Elastic constant C11, Fermi velocity and mean nearest-neighbour distance of crystals with the half-Heusler structure

The table below lists the elastic constant C11, Fermi velocity and mean nearest-neighbour distance of 12 crystals with the half-Heusler structure, all calculated with LDA in GPAW 26.7.0.

| crystal | C11 (GPa) | mean Fermi velocity (×10⁵ m/s) | mean nearest-neighbour distance (Å) |
|---|---|---|---|
| YCdPb | 69.0 | 5.280 | 2.9595 |
| MgNiP | 193.4 | 5.822 | 2.3778 |
| AlGaAu | 141.1 | 11.686 | 2.5902 |
| LuZnSn | 134.3 | 6.631 | 2.7422 |
| YGaPb | 67.1 | 5.325 | 2.9158 |
| YZnPb | 106.5 | 5.660 | 2.8350 |
| LuHgSn | 75.8 | 6.011 | 2.8993 |
| MgAgSn | 98.8 | 10.169 | 2.7550 |
| LiPbBi | 34.8 | 5.246 | 3.1219 |
| MgZnSn | 92.4 | 9.071 | 2.7149 |
| MgNiAs | 172.9 | 5.998 | 2.4498 |
| ZnGaAu | 117.6 | 12.360 | 2.5819 |

- For elastic constant C11, the extremes are MgNiP at 193.4 GPa and LiPbBi at 34.8 GPa, the former being the highest and the latter the lowest in the set.
- Where the mean nearest-neighbour distance is larger, the elastic constant C11 is mostly lower, though not in every case.
- It does not hold for YZnPb against MgZnSn: mean nearest-neighbour distance 2.8350 Å against 2.7149 Å, but elastic constant C11 106.5 GPa against 92.4 GPa, so the elastic constant C11 of YZnPb is higher.
- Averaged over the 4 crystals that contain lead, the elastic constant C11 is 69.3 GPa. For the remainder the average is 128.3 GPa.